Below are 9 films that contain sulfur. Their minimum direct gap, electron affinity and ionisation energy come from revPBE calculations carried out in GPAW. Each crystal structure had been relaxed with PBEsol beforehand.

| crystal | crystal structure | film | minimum direct gap (eV) | electron affinity (eV) | ionisation energy (eV) |
|---|---|---|---|---|---|
| Zn4SeS3(11-20) | P3m1 | 9.6 Å | 2.51 | 3.4 | 5.895 |
| AgGaS2(110) | I-42d | 6.0 Å | 1.90 | 4.0 | 5.893 |
| PbS(001) | rock salt | 8.8 Å | 0.95 | 3.3 | 4.229 |
| Pb2SeS(11-20) | R-3m | 4.3 Å | 1.85 | 2.8 | 4.493 |
| MgZnHgS3(11-20) | P3m1 | 4.0 Å | 2.98 | 3.3 | 6.270 |
| CdZnS2(11-20) | P3m1 | 3.9 Å | 2.90 | 3.3 | 6.165 |
| CaYAsS(110) | P4/mmm | 8.5 Å | 0.41 | 3.4 | 3.829 |
| AlGaS3(100) | C2/m | 22.7 Å | 0.95 | 5.1 | 6.087 |
| MgZn2HgS4(11-20) | P3m1 | 9.8 Å | 1.95 | 3.9 | 5.854 |

Of all entries, MgZnHgS3(11-20) has the largest minimum direct gap (2.98 eV) and CaYAsS(110) has the smallest (0.41 eV). The minimum direct gap and the ionisation energy tend to rise together: a larger minimum direct gap usually means a higher ionisation energy. The tendency does not hold for MgZn2HgS4(11-20) and AlGaS3(100). Although MgZn2HgS4(11-20) has the larger minimum direct gap, 1.95 eV compared with 0.95 eV, its ionisation energy of 5.854 eV is lower than the 6.087 eV of AlGaS3(100). Averaged over the 4 crystals that contain zinc, the minimum direct gap is 2.58 eV. For the remaining crystals the mean is 1.21 eV.